# Calculated minimum direct gaps of crystals that contain sulfur

For 10 crystals that contain sulfur, the minimum direct gaps were calculated with PBE+D2 using ABINIT, and the results are collected below. All calculations used structures relaxed beforehand with PBE+D3(BJ). Unlike the calculated columns, the mean atomic mass comes from the formula.

```
crystal	mean atomic mass (u)	minimum direct gap (eV)
In3Se2S (Cm)	89.1	0.43
Ga4TeSe2S (P3m1)	74.6	0.59
Ga3Se2S (Cm)	66.5	1.04
GaS (P-6m2)	50.9	1.53
GaS (P6_3mc)	50.9	1.55
GaS (P6_3/mmc)	50.9	1.63
MoS2 (P6_3/mmc)	53.4	1.71
MoS2 (R3m)	53.4	1.77
Na4SrS2F2 (P4/mmm)	31.3	1.82
Be3CS (P3m1)	14.2	2.12
```

In most cases, the higher the mean atomic mass, the smaller the minimum direct gap. The trend does not hold for MoS2 (P6_3/mmc) and GaS (P-6m2), among others: MoS2 (P6_3/mmc) has the higher mean atomic mass of the two (53.4 u against 50.9 u) but a larger minimum direct gap (1.71 eV against 1.53 eV).

A further departure occurs for MoS2 (R3m) and GaS (P6_3mc): although MoS2 (R3m) has a higher mean atomic mass (53.4 u versus 50.9 u), its minimum direct gap (1.77 eV) is larger than that of GaS (P6_3mc) (1.55 eV). Values of minimum direct gap range from 0.43 eV for In3Se2S to 2.12 eV for Be3CS. Averaged over the 3 crystals that contain selenium, the minimum direct gap is 0.69 eV, against 1.73 eV for the rest.